This table contains calculated band gap, effective electron mass and effective hole mass for 9 crystals of three elements. Method: revPBE+D3(BJ). Program: SIESTA. The crystal structures were relaxed beforehand with PBEsol. The mean atomic mass derives from the composition alone and was not part of the calculations.

```
crystal           mean atomic mass (u)  band gap (eV)  electron mass (mₑ)  hole mass (mₑ)
SiGeO4 (P2_1)                    27.45            4.3               0.645             2.8
Si3CO8 (Cmmm)                    18.69            2.1               0.528             1.4
MgGeO3 (C2/m)                    28.99            2.9               0.358             3.0
Mg4ZnO5 (I4/mmm)                 24.26            3.0               0.346             0.9
Si3PbC4 (Amm2)                   42.44            0.6               0.300             0.4
Ge3CO8 (Cmmm)                    29.82            0.7               0.238             1.5
Al4Sb3As (P-43m)                 68.52            0.9               0.178             0.2
Al4SbAs3 (P-43m)                 56.81            0.8               0.174             0.2
InAlN2 (R3m)                     42.45            1.0               0.148             0.4
```

Across the table, the effective electron mass ranges from 0.148 mₑ for InAlN2 to 0.645 mₑ for SiGeO4. A larger effective electron mass mostly goes with a lower mean atomic mass in this set. An exception is Al4Sb3As: its effective electron mass is larger than that of InAlN2 (0.178 mₑ against 0.148 mₑ), but its mean atomic mass is higher (68.52 u against 42.45 u). Mean effective electron mass: 0.491 mₑ for the 3 crystals that contain silicon, 0.240 mₑ for the rest.